We calculate the outward shift of the neighbours, maximum gap near the Fermi level and maximum atomic spin moment of 9 point defects in crystals that contain oxygen with PBEsol, using VASP 6.6.1, and collect the results below.

```
crystal	crystal structure	defect	mean outward shift of neighbours (Å)	max. gap near the Fermi level (eV)	max. spin moment of an atom (μB)
MgO	P4_2/mnm	Mg vacancy, cell of 31 atoms	0.234	3.129	0.36
Sc3BiO6	R3	Sc vacancy (site 2 of 3), cell of 39 atoms	0.214	2.552	0.15
ScGaIn2O6	R3	Ga vacancy, cell of 39 atoms	0.213	2.363	0.28
HfSn3O8	C2/m	Sn vacancy (site 1 of 2), cell of 35 atoms	0.122	2.060	0.42
Al4Bi2O9	Pbam	Al vacancy (4-fold site), cell of 29 atoms	0.196	2.028	0.55
SiGeO4	P2_1	Si vacancy, cell of 23 atoms	-0.253	2.012	0.80
LiLa4AuO8	Cmmm	La vacancy (site 2 of 2), cell of 27 atoms	0.121	1.555	0.37
SiGeSn2O8	I-4	Sn vacancy (8-fold site), cell of 23 atoms	0.110	1.433	0.45
TiMnO3	R-3	Mn vacancy, cell of 39 atoms	0.154	0.664	4.25
```

In general, where the maximum gap near the Fermi level is larger, the maximum atomic spin moment is smaller. Compare the Al vacancy in Al4Bi2O9 and the La vacancy in LiLa4AuO8. The maximum gap near the Fermi level of the Al vacancy in Al4Bi2O9 is larger, 2.028 eV against 1.555 eV, yet its maximum atomic spin moment of 0.55 μB is larger than the 0.37 μB of the La vacancy in LiLa4AuO8. At 4.25 μB, the maximum atomic spin moment of the Mn vacancy in TiMnO3 is the largest in the set. The Sc vacancy in Sc3BiO6 has the smallest, 0.15 μB.